Distance to the site's neighbours and change in volume per atom calculated for point defects in crystals that contain barium

I calculated the distance to the site's neighbours and change in volume per atom of 7 point defects in crystals that contain barium with PET-OMAD-S+D3(BJ), using UPET 0.3.1, and collected the results in the following table.

<table>
<tr><th>crystal</th><th>crystal structure</th><th>defect</th><th>mean distance to neighbours (Å)</th><th>change in volume (%)</th></tr>
<tr><td>Ba2HfPbO6</td><td>P4/mmm</td><td>Ni-doped, cell of 40 atoms</td><td>1.940</td><td>-3.741</td></tr>
<tr><td>Ba2ZrTiO6</td><td>Fm-3m</td><td>Sc-doped, cell of 40 atoms</td><td>2.051</td><td>1.650</td></tr>
<tr><td>Ba2TiSnO6</td><td>Amm2</td><td>Bi-doped, cell of 40 atoms</td><td>2.171</td><td>3.610</td></tr>
<tr><td>BaSrZr2O6</td><td>Imm2</td><td>16.7% F</td><td>2.228</td><td>2.260</td></tr>
<tr><td>Ba2ScNbO6</td><td>Fm-3m</td><td>8.33% Cl</td><td>2.372</td><td>5.610</td></tr>
<tr><td>BaSrO2</td><td>C2/m</td><td>25% La, −3.6% biaxial strain in the (11-20) plane</td><td>2.539</td><td>0.104</td></tr>
<tr><td>Ba3AlAs3</td><td>Cmce</td><td>Sr-doped, cell of 28 atoms</td><td>3.300</td><td>-0.935</td></tr>
</table>

I looked for a link between change in volume per atom and distance to the site's neighbours but found none that was clear in these data. Of all the crystals in the table, Sr-doped Ba3AlAs3 had the largest distance to the site's neighbours (3.300 Å), and Ni-doped Ba2HfPbO6 had the smallest distance to the site's neighbours (1.940 Å).